# Summary of distance to the site's neighbours and density of states near the Fermi level for point defects in crystals that contain tellurium

Below are 11 point defects in crystals that contain tellurium. Their distance to the site's neighbours and density of states near the Fermi level were calculated using LDA as implemented in SIESTA.

```
crystal,crystal structure,defect,mean distance to neighbours (Å),DOS within 0.4 eV of the Fermi level (states/eV per atom)
HfTeS2,–,"25% Cl, sheet",2.586,0.171
PtTeS,P3m1,25% Sb,2.659,0.308
WMoTe4,P2_1/m,12.5% Sb,2.825,0.334
W4Te5S3,Pm,25% Ta,2.731,0.366
AlAgTe2,R-3m,"Sb-doped, cell of 28 atoms",2.814,0.368
Sn4Te3S5,Cm,25% Al,2.531,0.370
GaGe2SbTe5,P3m1,20% As,2.536,0.376
In2GeTe4,–,"25% Cl, sheet",2.989,0.407
NbInTe2Se2,P2/m,12.5% I,3.013,0.434
Ta2Mo2TeS7,Cm,7.14% As,2.544,0.481
Hf3Te2,I4/mmm,25% S,2.630,0.543
```

The largest distance to the site's neighbours belongs to NbInTe2Se2 with 12.5% I (3.013 Å), the smallest distance to the site's neighbours to Sn4Te3S5 with 25% Al (2.531 Å). Across these crystals, the density of states near the Fermi level shows no clear trend with the distance to the site's neighbours. The mean distance to the site's neighbours is 2.610 Å for the 5 crystals that contain sulfur and 2.801 Å for the others.